The 10 films that contain aluminium in the table are listed with their mean nearest-neighbour distance, surface energy and band gap. These were obtained from calculations with r2SCAN+rVV10 in the unnamed plane-wave code.

| crystal | crystal structure | film | mean nearest-neighbour distance (Å) | surface energy (J/m²) | band gap (eV) |
|---|---|---|---|---|---|
| AlN(110) | zinc blende | 18.6 Å | 1.865 | 2.72 | 3.3 |
| ScAlN2(010) | Pna2_1 | 13.7 Å | 1.906 | 2.09 | 3.0 |
| Al3NiPt(11-20) | P3m1 | 4.1 Å | 2.462 | 1.89 | 0.0 |
| ScAl2InO6(010) | P2_1/c | 7.7 Å | 1.811 | 1.51 | 2.2 |
| AlInO3(10-10) | P6_3/mmc | 5.6 Å | 1.886 | 1.21 | 2.1 |
| Mg2AlAgS4(100) | I-42m | 14.2 Å | 2.307 | 1.07 | 2.0 |
| NbAlO4(010) | Pbcn | 5.6 Å | 1.793 | 1.06 | 4.3 |
| AlInCu2O4(10-10) | P-3m1 | 5.4 Å | 1.865 | 0.93 | 0.9 |
| Al2PN(11-20) | P3m1 | 8.7 Å | 1.972 | 0.52 | 1.5 |
| Cs3AlF6(110) | Fm-3m | 6.5 Å | 2.130 | 0.34 | 5.7 |

The mean nearest-neighbour distance does not follow the surface energy in any evident way in this table. The highest surface energy belongs to AlN(110) (2.72 J/m²), the lowest surface energy to Cs3AlF6(110) (0.34 J/m²). With surface energy values of 1.07 J/m² and 1.06 J/m², Mg2AlAgS4(100) and NbAlO4(010) are nearly alike in this respect, yet their mean nearest-neighbour distance is 2.307 Å and 1.793 Å, respectively.